Table of mean nearest-neighbour distance, minimum optical phonon frequency and maximum zone-centre phonon frequency without LO shift for crystals of space group Fmm2

The 7 crystals of space group Fmm2 below are listed with their mean nearest-neighbour distance, minimum optical phonon frequency and maximum zone-centre phonon frequency without LO shift, computed by PBEsol in VASP.

<table>
<tr><th>crystal</th><th>mean nearest-neighbour distance (Å)</th><th>min. optical phonon at Γ (cm⁻¹)</th><th>max. phonon at Γ, no LO shift (cm⁻¹)</th></tr>
<tr><td>Na4Mg2SeS3</td><td>2.6382</td><td>96.9</td><td>327.1</td></tr>
<tr><td>Sn2Se3S</td><td>2.5609</td><td>-69.1</td><td>338.9</td></tr>
<tr><td>Pb2Se3S</td><td>2.5789</td><td>-50.5</td><td>355.0</td></tr>
<tr><td>Si3Ge</td><td>2.3611</td><td>113.6</td><td>499.6</td></tr>
<tr><td>MgZnO2</td><td>1.9705</td><td>107.2</td><td>561.7</td></tr>
<tr><td>Si3C</td><td>1.9206</td><td>212.6</td><td>710.9</td></tr>
<tr><td>ZrSi3O8</td><td>1.6446</td><td>-63.5</td><td>1177.9</td></tr>
</table>

No crystal in the table exceeds Na4Mg2SeS3 in mean nearest-neighbour distance (2.6382 Å), and none falls below ZrSi3O8 (1.6446 Å). Crystals with a larger mean nearest-neighbour distance tend to have a lower maximum zone-centre phonon frequency without LO shift. An exception is Pb2Se3S: its mean nearest-neighbour distance is larger than that of Sn2Se3S (2.5789 Å against 2.5609 Å), yet its maximum zone-centre phonon frequency without LO shift is higher (355.0 cm⁻¹ against 338.9 cm⁻¹).

A negative value in the phonon table stands for an imaginary frequency. The presence of an imaginary frequency means the structure is not stable as given.